**Films with (001) faces that contain oxygen and their calculated band gap, electron affinity and ionisation energy**

The following table presents calculated values of the band gap, electron affinity and ionisation energy for 9 films with (001) faces that contain oxygen. The calculations were performed in VASP with LDA. Structural relaxation had been carried out beforehand with PBEsol, and the resulting structures were used without further change.

```
crystal       crystal structure                    film  band gap (eV)  electron affinity (eV)  ionisation energy (eV)
HfTiO4(001)                P2_1                  10.1 Å          2.561                     2.3                     4.8
HfO2(001)                rutile                   9.6 Å          3.862                     2.5                     6.3
LiAlO2(001)            P4_12_12                  11.0 Å          3.829                     2.8                     6.6
TaInO4(001)                P2/c                   7.8 Å          2.577                     4.4                     6.9
TiO2(001)                     –  14 Å, O at the surface          2.575                     4.4                     6.9
ZrO2(001)                P2_1/c                   5.2 Å          3.860                     3.6                     7.4
SnO2(001)                  Pa-3                  10.2 Å          0.685                     7.0                     7.7
ZrSiO4(001)              I4_1/a                   7.8 Å          4.139                     3.6                     7.7
MgTa2O6(001)           P4_2/mnm                  18.4 Å          2.563                     5.2                     7.8
```

Crystals with a larger electron affinity tend to have a higher ionisation energy as well, although the relation is not strict. TaInO4(001) departs from this tendency: its electron affinity is larger than that of ZrSiO4(001) (4.4 eV against 3.6 eV), yet its ionisation energy is lower (6.9 eV against 7.7 eV).